**Calculated degree of spin polarisation near the Fermi level, transverse speed of sound and net spin moment per atom of crystals that contain vanadium**

The following table covers 9 crystals that contain vanadium. The degree of spin polarisation near the Fermi level, transverse speed of sound and net spin moment per atom given there were calculated in VASP with PBEsol.

```
crystal	structure	degree of spin polarisation (%)	transverse speed of sound (km/s)	net moment per atom (μB)
TiV2CN2	P-6m2	9	5.827	0.17
V3Cu	Pm-3n	13	3.357	0.18
Hf3VN4	P4/mmm	25	3.604	0.14
Ti2VPt	Heusler	59	2.692	0.21
HfVFe2	Heusler	60	2.336	0.23
VAu2	Immm	70	1.778	0.55
VNiSi	half-Heusler	78	3.728	0.29
VPd3	Cu3Au type	90	2.996	0.30
Mg4VN4	P-43m	99	5.022	0.11
```

Of the crystals in the table, TiV2CN2 has the highest transverse speed of sound, at 5.827 km/s, and VAu2 has the lowest transverse speed of sound, at 1.778 km/s. Crystals with a larger net spin moment per atom tend, on the whole, to have a lower transverse speed of sound. An exception can be seen in VNiSi, whose net spin moment per atom (0.29 μB) is larger than that of V3Cu (0.18 μB), while its transverse speed of sound (3.728 km/s) is higher than that of V3Cu (3.357 km/s). The 3 crystals that contain nitrogen have a mean transverse speed of sound of 4.818 km/s, the others one of 2.815 km/s.